### Films with (10-10) faces: ionisation energy and band gap

Using GPAW 26.7.0 with PBEsol, we calculated the ionisation energy and band gap of 8 films with (10-10) faces. Here are the numbers. The crystal structures used here had been relaxed beforehand with PBE.

| crystal | crystal structure | film | ionisation energy (eV) | band gap (eV) |
|---|---|---|---|---|
| ScGa3N4(10-10) | – | 11 Å, Sc at the surface | 3.598 | 1.389 |
| Si(10-10) | P6_3/mmc | 10.0 Å, H-capped | 4.537 | 0.727 |
| SiC(10-10) | P6_3mc | 8.0 Å, H-capped | 4.998 | 2.629 |
| InP(10-10) | wurtzite | 14.6 Å | 5.132 | 0.852 |
| InN(10-10) | wurtzite | 9.3 Å | 5.275 | 0.424 |
| CdTe(10-10) | wurtzite | 8.1 Å | 5.401 | 1.405 |
| CdSe(10-10) | wurtzite | 15.2 Å | 5.736 | 0.928 |
| GaN(10-10) | wurtzite | 11.2 Å | 5.760 | 1.503 |

The ionisation energy and the band gap appear unrelated in this table, at least in any clear way. The highest ionisation energy in the table belongs to GaN(10-10) (5.760 eV), and the lowest to ScGa3N4(10-10) (3.598 eV).